Crystals of space group R-3m: calculated mean nearest-neighbour distance, lattice parameter c and density

For 7 crystals of space group R-3m, the mean nearest-neighbour distance, lattice parameter c and density were calculated with RPBE in the unnamed plane-wave code and are given in the table.

| crystal | mean nearest-neighbour distance (Å) | c (Å) | density (g/cm³) |
|---|---|---|---|
| LiAlO2 | 1.996 | 14.549 | 3.211 |
| V2CN | 2.060 | 14.439 | 5.867 |
| Ti2CN | 2.155 | 14.981 | 5.027 |
| Zr2CN | 2.335 | 16.217 | 6.760 |
| CoMo | 2.673 | 13.053 | 9.424 |
| Sb | 2.962 | 11.939 | 6.066 |
| Bi | 3.117 | 12.790 | 8.889 |

- A higher density mostly goes with a larger mean nearest-neighbour distance in this table.
- An exception appears when V2CN is compared with Ti2CN. With a density of 5.867 g/cm³ against 5.027 g/cm³, V2CN has the higher density, while its mean nearest-neighbour distance (2.060 Å) is smaller than that of Ti2CN (2.155 Å).
- Bi has the largest mean nearest-neighbour distance in the set, 3.117 Å, while LiAlO2 has the smallest mean nearest-neighbour distance, 1.996 Å.